The table reports volume per atom and elastic constant C12 for 15 crystals that contain hafnium. These values were not measured but calculated, with PET-OMat-S in UPET 0.3.1. The mean atomic mass is not a result of the calculations but follows directly from the chemical formula.

```
crystal     structure  volume per atom (Å³)  mean atomic mass (u)  C12 (GPa)
HfCrWN3          P3m1                10.219                    76        166
HfNbCrN3         P3m1                10.508                    61        186
HfMnNi2O6          R3                10.663                    45        139
Hf2Nb2AlN5     I4/mmm                10.907                    64        233
HfVN2             P-6                10.998                    64        201
ZrHf2WO8        P-4m2                11.079                    63        212
Hf4VN5           R-3m                11.154                    83        150
HfNbAl3C4       P-6m2                11.601                    44        127
Zr2HfCN2        P-3m1                12.334                    67        128
Hf2CrWN2         P4mm                12.631                   103        183
ZrHfC2         P4/mmm                12.793                    73        141
HfZn3           Fm-3m                16.310                    94         66
BaHfAs2          R-3m                26.962                   116         33
Hf4Sb4C        I4/mmm                30.681                   135         47
HfSe2           I-42d                35.286                   112          0
```

Crystals with a higher elastic constant C12 tend to have a smaller volume per atom. An exception to this tendency is provided by ZrHf2WO8 and HfCrWN3: ZrHf2WO8 has the higher elastic constant C12 of the two (212 GPa against 166 GPa), yet its volume per atom (11.079 Å³) is larger than that of HfCrWN3 (10.219 Å³). Values of the elastic constant C12 range from 0 GPa for HfSe2 to 233 GPa for Hf2Nb2AlN5.